The Fermi velocity and density of states near the Fermi level of 10 crystals of space group P4/mmm were computed at the SCAN level with VASP 6.6.1. The table below gives the results. The calculations used structures relaxed beforehand with PBEsol. No calculation was needed for the mean atomic mass, which followed from the formula.

| crystal | mean Fermi velocity (×10⁵ m/s) | DOS within 0.2 eV of the Fermi level (states/eV per atom) | mean atomic mass (u) |
|---|---|---|---|
| Fe2PtRu | 2.586 | 1.229 | 102 |
| Ti2CuPt | 2.923 | 1.029 | 89 |
| NiMo | 4.017 | 0.959 | 77 |
| Fe2CoRu | 3.185 | 0.652 | 68 |
| Al2CoNi | 4.136 | 0.500 | 43 |
| Al2CoW | 4.663 | 0.474 | 74 |
| CoRuSi2 | 4.197 | 0.404 | 54 |
| HgPbTeS | 7.197 | 0.336 | 142 |
| AlInAs2 | 9.916 | 0.333 | 73 |
| ZnPbSeS | 7.491 | 0.183 | 96 |

The Fermi velocity mostly fell as the density of states near the Fermi level rose across the table. Against this, NiMo had a higher density of states near the Fermi level than Fe2CoRu (0.959 states/eV per atom and 0.652 states/eV per atom), while its Fermi velocity was higher (4.017 ×10⁵ m/s and 3.185 ×10⁵ m/s). The 3 crystals that contain ruthenium had a mean Fermi velocity of 3.323 ×10⁵ m/s. The others had a mean of 5.763 ×10⁵ m/s.